## Calculated change in volume per atom, distance to the site's neighbours, substitution energy and density of states near the Fermi level for point defects in crystals that contain phosphorus

Here we collect 9 point defects in crystals that contain phosphorus and list their change in volume per atom, distance to the site's neighbours, substitution energy and density of states near the Fermi level. All values were calculated with PBEsol, using VASP.

| crystal | crystal structure | defect | change in volume (%) | mean distance to neighbours (Å) | substitution energy (eV) | DOS within 0.4 eV of the Fermi level (states/eV per atom) |
|---|---|---|---|---|---|---|
| CaCuP | P6_3/mmc | Pb-doped, cell of 24 atoms | 5.68 | 2.630 | 2.62 | 0.29 |
| B2PN | P3m1 | S-doped, cell of 48 atoms | −0.61 | 1.851 | 1.26 | 0.06 |
| ZrRuP | Pnma | S-doped, cell of 24 atoms | −0.31 | 2.591 | 0.62 | 0.53 |
| CoP | Pnma | Ni-doped, cell of 32 atoms | 0.43 | 2.429 | 0.59 | 0.50 |
| Ga3SbAsP | P3m1 | Si-doped, cell of 24 atoms | −2.85 | 2.374 | 0.23 | 0.09 |
| In2SbP | R3m | Mg-doped, cell of 28 atoms | −0.98 | 2.668 | −0.12 | 0.13 |
| ZnSiP2 | R3m | Se-doped, cell of 28 atoms | 1.15 | 2.403 | −0.33 | 0.16 |
| B4PN3 | Pmm2 | C-doped, cell of 32 atoms | −4.47 | 1.628 | −1.94 | 0.04 |
| AlGaPN | Pm | O-doped, cell of 32 atoms | 3.03 | 2.193 | −2.30 | 0.09 |

- You will see that density of states near the Fermi level and distance to the site's neighbours tend to rise together: where the density of states near the Fermi level is higher, the distance to the site's neighbours is mostly larger as well.
- A counterexample is Ni-doped CoP, which has a higher density of states near the Fermi level than Mg-doped In2SbP (0.50 states/eV per atom against 0.13 states/eV per atom) and still a distance to the site's neighbours that is smaller (2.429 Å against 2.668 Å).
- If we split the table, the 3 crystals that contain nitrogen average 0.06 states/eV per atom in density of states near the Fermi level, and the rest average 0.28 states/eV per atom.

All defects here are neutral. Their energies refer to atoms exchanged with the pure elements.